## Calculated defect formation energy and density of states near the Fermi level for point defects in crystals that contain lithium

Listed here are 11 point defects in crystals that contain lithium together with their defect formation energy and density of states near the Fermi level. The values come from PBEsol calculations run in Quantum ESPRESSO.

| crystal | crystal structure | defect | defect formation energy (eV) | DOS within 0.4 eV of the Fermi level (states/eV per atom) |
|---|---|---|---|---|
| LiPd7 | Fm-3m | Pd vacancy (next to 12 Pd), cell of 31 atoms | 1.757 | 1.110 |
| Ba6NaLiN2 | P-6m2 | Ba interstitial, cell of 31 atoms | 1.019 | 0.853 |
| Ba3LiN | P6_3/mmc | Li vacancy, cell of 29 atoms | 0.382 | 0.838 |
| CaLi2 | cubic Laves | Ca vacancy, cell of 23 atoms | 0.943 | 0.718 |
| LiMnAs | P4/nmm | Mn-on-As antisite, cell of 24 atoms | 4.810 | 0.480 |
| Li4Pd3Pt3B2 | P2_1 | Li-on-Pt antisite (site 1 of 3), cell of 24 atoms | 0.308 | 0.293 |
| LiAg3 | P6_3/mmc | Li vacancy, cell of 23 atoms | 0.976 | 0.278 |
| Li7Sn2 | Cmmm | Sn-on-Li antisite (site 1 of 6), cell of 36 atoms | 2.698 | 0.245 |
| Li3Cu2O4 | C2/m | N interstitial, cell of 28 atoms | 2.478 | 0.223 |
| Li2Mg3As2Se | P4/mmm | As vacancy, cell of 31 atoms | 1.494 | 0.147 |
| LiAl | R-3m | Li vacancy, +2% biaxial strain in the (111) plane, cell of 31 atoms | 0.504 | 0.147 |

The defect formation energy does not follow the density of states near the Fermi level in any clear way across this set. At 4.810 eV, the defect formation energy of the Mn-on-As antisite in LiMnAs is the highest in the set. At the other end is the Li-on-Pt antisite in Li4Pd3Pt3B2, with 0.308 eV. Defect energies are given for neutral defects, with atoms exchanged with the pure elements.